Values of change in volume per atom, distance to the site's neighbours and substitution energy obtained for point defects in crystals that contain germanium

The following table contains the change in volume per atom, distance to the site's neighbours and substitution energy of 7 point defects in crystals that contain germanium. These values were obtained by calculation with SevenNet-0, run in SevenNet 0.13.0.

```
crystal      crystal structure                      defect  change in volume (%)  mean distance to neighbours (Å)  substitution energy (eV)
Si2GeO6                     C2  Al-doped, cell of 36 atoms                   1.8                           1.7524                       1.8
SiGe               zinc blende  Cu-doped, cell of 54 atoms                  -0.2                           2.3482                       1.0
Ge                     diamond   B-doped, cell of 32 atoms                  -3.7                           2.1256                       1.0
Ge3Sn3TeSe5               P3m1  Bi-doped, cell of 36 atoms                   0.2                           3.1214                       0.3
Ru4Si3Ge                    R3  As-doped, cell of 32 atoms                   0.5                           2.7744                       0.3
Hf2Ge                   I4/mcm  Ti-doped, cell of 24 atoms                  -0.8                           3.1915                       0.2
Si9Ge7                    P3m1  Al-doped, cell of 48 atoms                   0.6                           2.4815                       0.2
```

The table showed a tendency for the substitution energy to be lower in crystals where the distance to the site's neighbours was larger. This tendency did not hold for Bi-doped Ge3Sn3TeSe5 and Al-doped Si9Ge7. Although Bi-doped Ge3Sn3TeSe5 had the larger distance to the site's neighbours (3.1214 Å against 2.4815 Å), its substitution energy of 0.3 eV was higher than the 0.2 eV of Al-doped Si9Ge7.

The largest distance to the site's neighbours in the table was that of Ti-doped Hf2Ge (3.1915 Å), and the smallest was that of Al-doped Si2GeO6 (1.7524 Å). A mean distance to the site's neighbours of 2.3391 Å was found for the 4 crystals that contain silicon, against 2.8128 Å for the rest.

Only neutral defects were considered, and the reference for exchanged atoms was the pure elements.